Point defects in crystals that contain tellurium, calculated density of states near the Fermi level and distance to the site's neighbours

Below are density of states near the Fermi level and distance to the site's neighbours of 11 point defects in crystals that contain tellurium, all computed with r2SCAN in the unnamed plane-wave code.

```
crystal     crystal structure                             defect  DOS within 0.4 eV of the Fermi level (states/eV per atom)  mean distance to neighbours (Å)
La4InTe3               I4/mmm         Ga-doped, cell of 32 atoms                                                       0.45                             3.16
GaInTe2                P4/mmm                           12.5% Pb                                                       0.39                             3.12
GaIn3Te4                  P-1         Cd-doped, cell of 32 atoms                                                       0.38                             3.06
TiPtTe2Se2                  –  Bi-doped, sheet, cell of 24 atoms                                                       0.32                             3.00
Mg4CdTe4Se               R-3m         Sb-doped, cell of 30 atoms                                                       0.17                             2.97
CrTe                NiAs type                           8.33% Br                                                       0.40                             2.94
Re3SnTe4S4                R3m         Bi-doped, cell of 48 atoms                                                       0.41                             2.91
PtTeSe                   P3m1         In-doped, cell of 27 atoms                                                       0.20                             2.83
Pt3Te4Se2                  Cm                           12.5% Bi                                                       0.26                             2.77
PdTe                NiAs type         Se-doped, cell of 32 atoms                                                       0.50                             2.76
Ge2Te3                      –                    3.57% Al, sheet                                                       0.42                             2.56
```

The density of states near the Fermi level does not follow the distance to the site's neighbours in any clear way. Pt3Te4Se2 with 12.5% Bi and Se-doped PdTe have nearly the same distance to the site's neighbours (2.77 Å and 2.76 Å) but clearly different densities of states near the Fermi level (0.26 states/eV per atom and 0.50 states/eV per atom).